### Crystals that contain molybdenum: volume per atom, shear modulus and minimum optical phonon frequency

Given: the volume per atom, shear modulus and minimum optical phonon frequency of 12 crystals that contain molybdenum, as calculated with LDA in VASP.

\begin{tabular}{lrrrr}
\hline
crystal & structure & volume per atom (Å³) & shear modulus (GPa) & min. optical phonon at Γ (cm⁻¹) \\
\hline
WMoN2 & Pmm2 & 9.887 & 176 & 118.14 \\
MoSnO4 & Cmmm & 11.582 & 88 & 117.34 \\
W3MoO12 & P4/mmm & 13.563 & 130 & -385.24 \\
AlNiWMo & F-43m & 13.709 & 67 & 159.63 \\
NbCoRuMo & Pmmm & 13.791 & 86 & 101.31 \\
NiMo3 & Pm-3n & 13.841 & 117 & 110.23 \\
AlOs2Mo & Heusler & 14.028 & 124 & 180.86 \\
TiTaW2Mo4 & P4/mmm & 15.330 & 114 & 119.39 \\
NbMo2 & I4/mmm & 15.819 & 106 & 194.17 \\
MoAsBr & R3m & 19.265 & 40 & 149.87 \\
MoSe2 & P6\_3/mmc & 19.462 & 41 & 28.25 \\
NaMoS3 & cubic perovskite & 20.227 & 32 & -58.55 \\
\hline
\end{tabular}

Where the volume per atom is larger, the shear modulus tends to be lower. Compare AlOs2Mo and MoSnO4: AlOs2Mo has the larger volume per atom (14.028 Å³, 11.582 Å³), but the higher shear modulus (124 GPa, 88 GPa). With LDA, volumes usually come out slightly too small and densities slightly too high. The table lists imaginary phonon frequencies as negative numbers. A structure with an imaginary frequency is not stable in this form.